## Band gaps of crystals of space group I-4m2 that contain selenium

For this table I ran GPAW 26.7.0 with r2SCAN on 7 crystals of space group I-4m2 that contain selenium and took their band gaps from the output. All structures had been relaxed with PBEsol first, and I used them as they were. The mean atomic mass I list is simply worked out from the formula of each crystal.

| crystal | band gap (eV) | mean atomic mass (u) |
|---|---|---|
| Sc2GeTe2Se2 | 0.26 | 82 |
| ZrHfSe4 | 0.15 | 98 |
| ZrTiSe4 | 0.00 | 76 |
| Zn2CdSeS2 | 1.87 | 64 |
| Cd3Te2Se | 1.06 | 112 |
| LaAlSe3 | 0.55 | 81 |
| ZnCd2Se3 | 1.23 | 88 |

There is no pattern I can make out linking mean atomic mass to band gap for these crystals. The band gap ranges from 0.00 eV for ZrTiSe4 up to 1.87 eV for Zn2CdSeS2. For the 3 crystals that contain cadmium I get a mean band gap of 1.39 eV, against 0.24 eV for all the others.